## Calculated band gaps of crystals that contain mercury

Calculations with LDA in Elk 10.4.9 have now been completed for 10 crystals that contain mercury, and the table presents the resulting band gaps. Structural relaxation had been carried out in advance with PBEsol, and the resulting geometries were used as given. Unlike the other columns, the mean atomic mass was not calculated but derived from the formula. Band gaps obtained with LDA tend to be smaller than the corresponding measured gaps.

| crystal | band gap (eV) | mean atomic mass (u) |
|---|---|---|
| Mg3HgSe2S2 (P3m1) | 0.969 | 61.95 |
| CsHgF3 (cubic perovskite) | 0.432 | 78.10 |
| In2HgSe4 (I-4) | 0.402 | 106.59 |
| ZnCdHgS3 (P3m1) | 0.325 | 79.09 |
| Cd3HgSeS3 (P3m1) | 0.150 | 89.12 |
| Hg2AsBr (P3m1) | 0.000 | 139.00 |
| Zn2CdHgSe4 (P3m1) | 0.000 | 94.96 |
| HgS (zinc blende) | 0.000 | 116.33 |
| HgTe (P6_3/mmc) | 0.000 | 164.09 |
| CdHg2 (P6/mmm) | 0.000 | 171.20 |

On the whole, mean atomic mass and band gap move in opposite directions across the table, although individual crystals depart from this. In2HgSe4 and Cd3HgSeS3 form an exception: the higher mean atomic mass belongs to In2HgSe4 (106.59 u, compared with 89.12 u), whereas its band gap (0.402 eV) is larger than that of Cd3HgSeS3 (0.150 eV).